Crystals of space group F-43m and their Fermi velocity and density of states near the Fermi level

For 9 crystals of space group F-43m, the Fermi velocity and density of states near the Fermi level given below were obtained from PBEsol+SOC calculations carried out in FLEUR MaX-R8.1. Prior to these calculations, all structures were relaxed with PBEsol. Unlike the other columns, the mean atomic mass is determined by the formula alone and was not calculated.

| crystal | mean Fermi velocity (×10⁵ m/s) | DOS within 0.2 eV of the Fermi level (states/eV per atom) | mean atomic mass (u) |
|---|---|---|---|
| LuYZnOs | 5.03 | 0.531 | 130 |
| LuYCuOs | 5.36 | 0.542 | 129 |
| LuYAuOs | 6.05 | 0.514 | 163 |
| LiCdPtSn | 9.59 | 0.257 | 108 |
| LuYAgOs | 5.62 | 0.530 | 140 |
| LiAlPtSn | 6.46 | 0.248 | 87 |
| LiMgPtSn | 9.30 | 0.269 | 86 |
| LuYMgOs | 4.29 | 0.603 | 120 |
| LiAgPtSn | 10.02 | 0.316 | 107 |

Density of states near the Fermi level and Fermi velocity are negatively correlated in this set: crystals whose density of states near the Fermi level is higher mostly have a lower Fermi velocity. The trend does not hold for LiAgPtSn and LiAlPtSn. Although the density of states near the Fermi level of LiAgPtSn, 0.316 states/eV per atom, is higher than that of LiAlPtSn, 0.248 states/eV per atom, the Fermi velocity of LiAgPtSn (10.02 ×10⁵ m/s) is higher than that of LiAlPtSn (6.46 ×10⁵ m/s). LiAgPtSn and LuYMgOs mark the two ends of the Fermi velocity range, at 10.02 ×10⁵ m/s and 4.29 ×10⁵ m/s respectively.